# Calculated densities of states near the Fermi level of crystals of four elements

The values below are calculated, not measured. They give the densities of states near the Fermi level of 14 crystals of four elements, from PBE runs in VASP. The crystal structures were relaxed beforehand with PBEsol. The mean atomic mass is not a calculated result. It follows from the formula.

```json
[
  {"crystal": "Al2GaPN4", "structure": "I-42m", "mean atomic mass (u)": 26, "DOS within 0.2 eV of the Fermi level (states/eV per atom)": 0.15},
  {"crystal": "ZrTiVN3", "structure": "P3m1", "mean atomic mass (u)": 39, "DOS within 0.2 eV of the Fermi level (states/eV per atom)": 0.50},
  {"crystal": "ZrNbSn2O6", "structure": "R3m", "mean atomic mass (u)": 52, "DOS within 0.2 eV of the Fermi level (states/eV per atom)": 0.43},
  {"crystal": "MnFeSeS", "structure": "R3m", "mean atomic mass (u)": 55, "DOS within 0.2 eV of the Fermi level (states/eV per atom)": 0.46},
  {"crystal": "HfTi3WC5", "structure": "R3m", "mean atomic mass (u)": 57, "DOS within 0.2 eV of the Fermi level (states/eV per atom)": 0.23},
  {"crystal": "KCrBiO3", "structure": "Imm2", "mean atomic mass (u)": 58, "DOS within 0.2 eV of the Fermi level (states/eV per atom)": 0.26},
  {"crystal": "KSrFe4As4", "structure": "C2/m", "mean atomic mass (u)": 65, "DOS within 0.2 eV of the Fermi level (states/eV per atom)": 0.80},
  {"crystal": "HfCoNiSi2", "structure": "I-4m2", "mean atomic mass (u)": 70, "DOS within 0.2 eV of the Fermi level (states/eV per atom)": 0.75},
  {"crystal": "TaSn2BiO6", "structure": "P4/mmm", "mean atomic mass (u)": 72, "DOS within 0.2 eV of the Fermi level (states/eV per atom)": 0.24},
  {"crystal": "TaNbAsP", "structure": "Imm2", "mean atomic mass (u)": 95, "DOS within 0.2 eV of the Fermi level (states/eV per atom)": 0.16},
  {"crystal": "Al2Cu2Au3Pd2", "structure": "P3m1", "mean atomic mass (u)": 109, "DOS within 0.2 eV of the Fermi level (states/eV per atom)": 0.34},
  {"crystal": "NiPt3SiGe3", "structure": "Pm", "mean atomic mass (u)": 111, "DOS within 0.2 eV of the Fermi level (states/eV per atom)": 0.29},
  {"crystal": "Pt3RuSiGe3", "structure": "Pm", "mean atomic mass (u)": 117, "DOS within 0.2 eV of the Fermi level (states/eV per atom)": 0.21},
  {"crystal": "HfTaSnC", "structure": "P3m1", "mean atomic mass (u)": 123, "DOS within 0.2 eV of the Fermi level (states/eV per atom)": 0.64}
]
```

KSrFe4As4 has the highest density of states near the Fermi level in the table, 0.80 states/eV per atom. Al2GaPN4 has the lowest, 0.15 states/eV per atom. We see no clear link between the mean atomic mass and the density of states near the Fermi level in these data. The density of states near the Fermi level averages 0.54 states/eV per atom over the 3 crystals that contain hafnium. Over the other crystals it averages 0.35 states/eV per atom.